Below are the minimum optical phonon frequency, longitudinal speed of sound and Young's modulus of 8 crystals that contain tantalum. All values come from calculations with MACE-MPA-0 in MACE 0.3.16.

| crystal | structure | min. optical phonon at Γ (cm⁻¹) | longitudinal speed of sound (km/s) | Young's modulus (GPa) |
|---|---|---|---|---|
| Ta3Nb5N8 | P3m1 | 48.4 | 7.73 | 455.32 |
| Ta2NbSi6 | C222 | 123.8 | 7.56 | 383.04 |
| Ta5Nb5N12 | P321 | 58.8 | 6.99 | 412.77 |
| HfTi2TaO8 | Imm2 | 49.8 | 6.60 | 217.55 |
| Ta2Nb4C3 | C2/m | 113.6 | 6.15 | 262.07 |
| TaNbCoRu5 | Immm | -25.7 | 5.75 | 271.60 |
| CaHfTa2O8 | P2 | 88.8 | 5.32 | 146.96 |
| YTaZnRe | F-43m | 99.4 | 4.08 | 114.83 |

Crystals with a higher longitudinal speed of sound mostly have a higher Young's modulus as well. An exception is HfTi2TaO8 against TaNbCoRu5: HfTi2TaO8 has the higher longitudinal speed of sound of the two (6.60 km/s against 5.75 km/s), yet its Young's modulus of 217.55 GPa is lower than that of TaNbCoRu5 (271.60 GPa). Of all entries, Ta3Nb5N8 shows the highest longitudinal speed of sound and YTaZnRe the lowest, with 7.73 km/s and 4.08 km/s respectively. On average, the longitudinal speed of sound is 6.84 km/s for the 5 crystals that contain niobium and 5.33 km/s for the rest. Where the table lists a negative phonon frequency, this should be read as an imaginary frequency. It follows that the structure is not stable in this particular form.